**Band gap and density of crystals of space group P-43m**

The following table covers 7 crystals of space group P-43m and gives their band gap and density as calculated with PBEsol in the unnamed plane-wave code.

| crystal | band gap (eV) | density (g/cm³) |
|---|---|---|
| Pt4Si3Ge5 | 0.00 | 9.861 |
| Pa4S7O | 0.00 | 7.762 |
| Hg3PbS4 | 0.59 | 7.085 |
| Li8Ag4Bi3Sb | 0.00 | 6.879 |
| AlIn3N4 | 0.49 | 6.312 |
| Zn3CdTe4 | 1.01 | 5.783 |
| Mg3ZnO4 | 2.65 | 3.533 |

A larger band gap usually goes with a lower density in this set. One exception is Hg3PbS4 compared with Li8Ag4Bi3Sb. Its band gap is larger (0.59 eV against 0.00 eV), while its density is higher (7.085 g/cm³ against 6.879 g/cm³).